This table holds calculated values for 10 crystals of two elements. It gives their density, volume per atom and shear modulus. SG4 in VASP was used. The column for mean atomic mass follows directly from each formula.

```
crystal     structure  density (g/cm³)  mean atomic mass (u)  volume per atom (Å³)  shear modulus (GPa)
Be2C     antifluorite            2.497                 10.01                   6.7                  239
TeO3             R-3c            6.234                 43.90                  11.7                  101
Mg2C     antifluorite            2.531                 20.21                  13.3                   84
WMo3            Fm-3m           12.663                117.92                  15.5                  134
WMo         CsCl type           14.927                139.90                  15.6                  145
W3Mo            Fm-3m           17.167                161.87                  15.7                  152
InO            I4/mmm            5.962                 65.41                  18.2                   22
HgS       zinc blende            7.575                116.33                  25.5                   16
InAs      zinc blende            5.596                 94.87                  28.1                   26
HgSe      zinc blende            8.001                139.78                  29.0                   14
```

The volume per atom and the shear modulus tend to move in opposite directions. A larger volume per atom mostly goes with a lower shear modulus. One exception is W3Mo. It has a larger volume per atom than TeO3 (15.7 Å³ against 11.7 Å³), but a higher shear modulus (152 GPa against 101 GPa). The shear modulus ranges from 14 GPa for HgSe to 239 GPa for Be2C. The 3 crystals that contain molybdenum have a mean shear modulus of 144 GPa. The others have a mean of 72 GPa.